The density and volume per atom of 10 crystals that contain nitrogen were computed at the PBEsol level with VASP. The table below gives the results.

| crystal | structure | density (g/cm³) | volume per atom (Å³) |
|---|---|---|---|
| Ta3V3C2N | P3 | 11.27 | 12.0 |
| ZrHf3Ti2N6 | Pm | 10.34 | 10.8 |
| HfNb6N7 | R-3m | 9.33 | 10.6 |
| TiVCo6N2 | Fm-3m | 7.79 | 10.2 |
| In4N3F3 | C2 | 6.60 | 14.0 |
| ScInN2 | C2/m | 6.54 | 11.9 |
| TiCuN2 | P6_3/mmc | 6.15 | 9.4 |
| Ga3InB2N6 | P3m1 | 5.86 | 10.1 |
| LaSc4AlN6 | C2/m | 4.96 | 12.0 |
| ScAl2GaN4 | I-4 | 4.02 | 11.6 |

Across the entries, the volume per atom and the density varied without a clear pattern between them. Densities followed from the mean atomic mass (u) over the volume per atom (Å³). A factor of 1.6605 converted the result to g/cm³. The mean volume per atom was 10.1 Å³ for the 3 crystals that contain titanium and 11.7 Å³ for all other entries. These calculations did not show whether all of these crystals can be made, and some exist only on paper.